Computed Young's modulus, minimum optical phonon frequency and bulk modulus of crystals of space group Cmmm

Here we list Young's modulus, minimum optical phonon frequency and bulk modulus for 10 crystals of space group Cmmm. The calculations used PET-OMat-S and were run in UPET. The column for mean atomic mass is taken from the formula. No calculation was needed for it.

```
crystal    Young's modulus (GPa)  min. optical phonon at Γ (cm⁻¹)  bulk modulus (GPa)  mean atomic mass (u)
TaIr3O8                   238.26                            118.7              249.98                    74
HfV3O8                    279.02                             82.1              220.99                    38
HfGeO4                    272.61                            113.2              205.60                    53
AlInFe4B4                 209.34                            109.6              181.88                    41
GdGa2Ni                   116.88                             64.1               87.92                    89
TaNbMo2                   162.57                             84.2              215.25                   116
Hf2TiTaN4                 323.32                            -67.2              279.03                    80
CuPd3                     129.61                             77.0              160.82                    96
Fe2Ni9Pt                  231.76                             88.8              187.90                    70
Co3RuSi8                  153.35                             79.2              166.93                    42
```

The highest Young's modulus belongs to Hf2TiTaN4 (323.32 GPa). The lowest Young's modulus belongs to GdGa2Ni (116.88 GPa). As a rule of thumb, a higher bulk modulus comes with a higher Young's modulus in this table. Some crystals do not follow it. TaNbMo2 is an exception. Its bulk modulus is higher than that of Fe2Ni9Pt (215.25 GPa against 187.90 GPa). Yet its Young's modulus is lower: 162.57 GPa against 231.76 GPa. For the 3 crystals that contain hafnium, the Young's modulus averages 291.65 GPa. For the remaining crystals it averages 177.40 GPa.

The table lists phonon frequencies. Imaginary frequencies are written as negative numbers. Where one appears, the structure is not stable in this form.